# Density of states near the Fermi level, formation energy and volume per atom computed for crystals that contain tantalum

We calculated the density of states near the Fermi level, formation energy and volume per atom of 6 crystals that contain tantalum with r2SCAN+rVV10, using the unnamed plane-wave code. The results are listed below.

| crystal | structure | DOS within 0.2 eV of the Fermi level (states/eV per atom) | formation energy (eV/atom) | volume per atom (Å³) |
|---|---|---|---|---|
| TaC | NiAs type | 0.35 | −0.40 | 11.6 |
| Ta2Ni3 | P4/nmm | 0.43 | −0.28 | 13.3 |
| Ta2Co4Si3Ge | Amm2 | 0.44 | −0.33 | 12.6 |
| ZrTaTe4 | P2/m | 0.50 | −0.71 | 28.8 |
| TiTaTe2Se2 | P-6m2 | 0.57 | −0.78 | 24.9 |
| ZrTaNbRu3 | P4mm | 0.84 | −0.42 | 16.2 |

The volume per atom and the density of states near the Fermi level tend to rise together: a larger volume per atom usually comes with a higher density of states near the Fermi level. ZrTaTe4 and ZrTaNbRu3 run counter to this tendency. The volume per atom of ZrTaTe4 (28.8 Å³) exceeds that of ZrTaNbRu3 (16.2 Å³), whereas the density of states near the Fermi level of ZrTaTe4 (0.50 states/eV per atom) is lower than that of ZrTaNbRu3 (0.84 states/eV per atom). Of all entries, ZrTaTe4 has the largest volume per atom (28.8 Å³) and TaC the smallest volume per atom (11.6 Å³).